The Debye temperature and bulk modulus shown for these 10 crystals that contain tin are calculated values, obtained with PET-MAD-S 1.6 in UPET.

```
crystal            elastic Debye temperature (K)  bulk modulus (GPa)
SiSn5 (P-3m1)                                211                43.8
Si3SnSe7S (P1)                               213                23.4
Si6SnC7 (R3m)                                917               196.6
Si2GeSn5 (I-42m)                             239                50.4
NaLiSn4As4 (P2/m)                            213                37.5
ZnBeGeSnP4 (Ama2)                            416                73.0
Zn3CuSiSn3P8 (C2)                            361                71.6
BaAlSn (P-6m2)                               245                41.0
Si4Ge4SnC (Cm)                               426                85.7
GeSnTeSe (Cm)                                189                28.4
```

Of all the crystals listed, Si6SnC7 has the highest Debye temperature (917 K) and GeSnTeSe the lowest Debye temperature (189 K). Sorting the table by Debye temperature reveals a broad trend: crystals with a higher Debye temperature mostly have a higher bulk modulus too. One pair that goes against it is Si3SnSe7S and SiSn5. Although Si3SnSe7S has the higher Debye temperature, 213 K compared with 211 K, its bulk modulus of 23.4 GPa is lower than the 43.8 GPa of SiSn5.